Films that contain sulfur: minimum direct gap and electron affinity

Included here are 13 films that contain sulfur, each with its minimum direct gap and electron affinity. The calculations were carried out in Quantum ESPRESSO 7.5 at the WC level. Before these calculations, all geometries had been optimised using PBEsol.

```
crystal,crystal structure,film,minimum direct gap (eV),electron affinity (eV)
BaZrS3(11-20),P3m1,8.9 Å,1.72,2.76
CdZnS2(11-20),P3m1,7.9 Å,2.15,3.96
Au2S3(010),Fdd2,10.6 Å,0.35,4.89
Zn3Te2S(10-10),–,"11 Å, S at the surface",1.33,4.08
YCuSO(11-20),R3m,9.5 Å,1.64,2.52
Pb2TeS(010),–,"8 Å, S at the surface",0.63,4.26
Pb3C3S2O7(010),–,"8 Å, S at the surface",2.22,3.41
Zn4TeSe2S(11-20),P3m1,10.0 Å,1.65,3.69
MgCdTeS(11-20),–,"8 Å, Te at the surface",1.33,3.72
Ge2SnSe2S(11-20),P3m1,7.9 Å,0.90,4.02
Hg5Se4S(11-20),R3m,8.6 Å,0.54,4.76
MgCdS2(11-20),–,"8 Å, S at the surface",2.36,3.92
Pb2SeS(11-20),R-3m,8.5 Å,1.21,3.49
```

As a rule, though not without exception, a larger minimum direct gap is accompanied by a smaller electron affinity in this set. MgCdS2(11-20) and YCuSO(11-20) go against this tendency. The minimum direct gap of MgCdS2(11-20) is larger (2.36 eV compared with 1.64 eV), but its electron affinity, at 3.92 eV, is larger than the 2.52 eV of YCuSO(11-20).